The density of states near the Fermi level and maximum atomic spin moment of 13 films that contain cobalt were computed in VASP at the PBE level and are listed here. The geometries used here were relaxed with PBEsol in an earlier step.

| crystal | crystal structure | film | DOS within 0.2 eV of the Fermi level (states/eV per atom) | max. spin moment of an atom (μB) |
|---|---|---|---|---|
| Co3Mo(111) | Cu3Au type | 4.1 Å | 1.29 | 0.8 |
| ZnCo2Sn(110) | P4/mmm | 8.6 Å | 0.82 | 0.2 |
| Co2Ni2Cu(001) | – | 12 Å, Co at the surface | 1.13 | 1.9 |
| Fe2Co3NiPt(100) | – | 10 Å, Pt at the surface | 0.99 | 2.8 |
| CoRh(100) | – | 8 Å, Co at the surface | 1.43 | 1.9 |
| Mn2CoAu(110) | P4/mmm | 6.3 Å | 0.69 | 3.7 |
| FeCo(110) | – | 8 Å, Co at the surface | 0.69 | 2.8 |
| Fe2CoPd(110) | P4/mmm | 5.7 Å | 0.69 | 3.0 |
| ZrCoH3(100) | Cmcm | 5.3 Å | 0.40 | 0.9 |
| AlCo2Ir(010) | Immm | 6.1 Å | 0.98 | 1.8 |
| SrCo2P2(101) | I4/mmm | 7.1 Å | 0.53 | 0.0 |
| CoNiCu(100) | C2/m | 6.1 Å | 1.40 | 1.7 |
| CoRuSi2(100) | P2_1 | 9.1 Å | 0.49 | 0.0 |

Sorting by the maximum atomic spin moment leaves the density of states near the Fermi level without a clear pattern. Of the crystals listed, 3 contain iron. Their mean maximum atomic spin moment is 2.9 μB, while that of the others is 1.3 μB.